Runs in VASP with LDA gave the densities of states near the Fermi level of the 9 crystals that contain tantalum listed in the table. Before these runs, the structures had been relaxed using PBEsol. Mean atomic masses were taken from the formulas, not from the calculations.

```
crystal     structure  DOS within 0.2 eV of the Fermi level (states/eV per atom)  mean atomic mass (u)
TaWCN          P4/mmm                                                      0.513                    98
TiTaGe2        P4/mmm                                                      0.598                    94
Ta3Si4As2        C222                                                      0.370                    89
TaSi2          P6_222                                                      0.368                    79
BaTa3O6           R3m                                                      0.311                    78
Hf2Ti2TaN5       Imm2                                                      0.414                    70
TaSbS5           I4mm                                                      0.418                    66
TiTaNbC3         Imm2                                                      0.318                    60
NaSr2TaS6       Fm-3m                                                      0.780                    57
```

At the top of the range for density of states near the Fermi level stood NaSr2TaS6 with 0.780 states/eV per atom, and at the bottom stood BaTa3O6 with 0.311 states/eV per atom. Comparing the density of states near the Fermi level with the mean atomic mass gave no clear pattern for this set.